The table below contains 14 point defects in crystals that contain magnesium, together with their maximum atomic spin moment and maximum gap near the Fermi level as calculated in VASP 6.6.1 with PBE0. The crystal structures had been relaxed with r2SCAN before these calculations.

| crystal | crystal structure | defect | max. spin moment of an atom (μB) | max. gap near the Fermi level (eV) |
|---|---|---|---|---|
| Y4MgZnS8 | F-43m | 12.5% P | 0.337 | 0.73 |
| MgZn2O3 | P3m1 | Ag-doped, cell of 48 atoms | 0.276 | 1.74 |
| MgTe | wurtzite | Li interstitial, cell of 37 atoms | 0.033 | 2.25 |
| Mg4CdSe5 | R3m | Mg vacancy (site 3 of 4), cell of 29 atoms | 0.305 | 2.31 |
| MgSiN2 | I-42d | N interstitial, cell of 33 atoms | 0.464 | 3.12 |
| Mg2Zn3O5 | Imm2 | Mn-doped, cell of 30 atoms | 4.479 | 3.17 |
| MgS | rock salt | Mg interstitial, cell of 55 atoms | 0.069 | 3.37 |
| Mg2TiSiO6 | R3 | Mg-on-Ti antisite, cell of 40 atoms | 0.339 | 4.22 |
| MgScGaO4 | R3m | Li-doped, cell of 28 atoms | 0.235 | 4.58 |
| Mg5ZnO6 | C2/m | Mg vacancy (site 3 of 3), cell of 23 atoms | 0.265 | 4.74 |
| MgNiO2 | R-3m | O interstitial, cell of 29 atoms | 1.692 | 5.32 |
| KMgF3 | cubic perovskite | 25% Cu | 0.801 | 5.32 |
| MgO | rock salt | Ni-doped, cell of 54 atoms | 1.700 | 6.34 |
| MgSiO3 | R-3 | In-doped, cell of 40 atoms | 0.101 | 6.39 |

Within this table, the maximum atomic spin moment and the maximum gap near the Fermi level appear to be unrelated. Among these crystals, the maximum gap near the Fermi level of In-doped MgSiO3 is the largest, at 6.39 eV. That of Y4MgZnS8 with 12.5% P is the smallest, at 0.73 eV. Although the maximum atomic spin moment of Y4MgZnS8 with 12.5% P (0.337 μB) is close to that of the Mg-on-Ti antisite in Mg2TiSiO6 (0.339 μB), their maximum gap near the Fermi level differs clearly: 0.73 eV against 4.22 eV.